For 15 films that contain tungsten, r2SCAN calculations in GPAW yield the density of states near the Fermi level and work function shown in the table. These calculations use structures previously relaxed with PBE.

```
crystal         crystal structure                    film  DOS within 0.2 eV of the Fermi level (states/eV per atom)  work function (eV)
WMo6(001)                    C2/m                  15.7 Å                                                        0.7                3.80
TaW2N3(10-10)                   –  8 Å, Ta at the surface                                                        0.6                4.26
W4Mo(110)                    C2/m                   4.2 Å                                                        0.9                4.44
TiGa6W(010)                  C2/m                   9.5 Å                                                        0.5                4.48
WB(001)                      Cmcm                  10.9 Å                                                        0.6                4.50
CoWP(010)                    Pnma                   3.8 Å                                                        0.9                4.56
WMo3Si8(010)                 Immm                   7.9 Å                                                        0.4                4.57
WSi2(001)                  I4/mmm                  15.7 Å                                                        0.3                4.60
NbW(010)                     Cmmm                  13.7 Å                                                        0.8                4.66
TaW(110)                CsCl type                   4.6 Å                                                        1.3                4.69
WMo(010)                     Cmmm                   9.0 Å                                                        0.8                4.78
W3SbP2(100)                     –  9 Å, Sb at the surface                                                        0.6                4.84
WGe2(101)                  I4/mmm                   9.3 Å                                                        0.4                4.88
WMoSi2As2(100)                  –  8 Å, As at the surface                                                        0.7                4.90
WP(100)                         –   9 Å, P at the surface                                                        0.5                5.02
```

The density of states near the Fermi level gives no useful indication of the work function here. The work function ranges from 3.80 eV for WMo6(001) up to 5.02 eV for WP(100).